Calculations with PBE in FLEUR were carried out for 9 crystals of space group Pnnm. The table gives the resulting band gaps. All calculations start from geometries relaxed with PBEsol. The mean atomic mass is not a product of the calculations. It is fixed by the chemical formula.

| crystal | band gap (eV) | mean atomic mass (u) |
|---|---|---|
| CaI2 | 3.415 | 98.0 |
| RuP2 | 0.486 | 54.3 |
| RuAs2 | 0.450 | 83.6 |
| FeSe2 | 0.400 | 71.3 |
| OsSb2 | 0.345 | 144.6 |
| NiSb2 | 0.000 | 100.7 |
| IrTe2 | 0.000 | 149.1 |
| MoSb2 | 0.000 | 113.2 |
| RuSb2 | 0.000 | 114.9 |

On the whole, the band gap is smaller where the mean atomic mass is higher, though the tendency is not strict. OsSb2 and NiSb2 run against this tendency. OsSb2 has the higher mean atomic mass of the two (144.6 u against 100.7 u), yet its band gap is larger (0.345 eV against 0.000 eV). The band gap decreases monotonically in the series RuP2 0.486 eV, RuAs2 0.450 eV, RuSb2 0.000 eV, in which one element descends through its group.

With PBE, calculated band gaps usually fall short of the measured ones.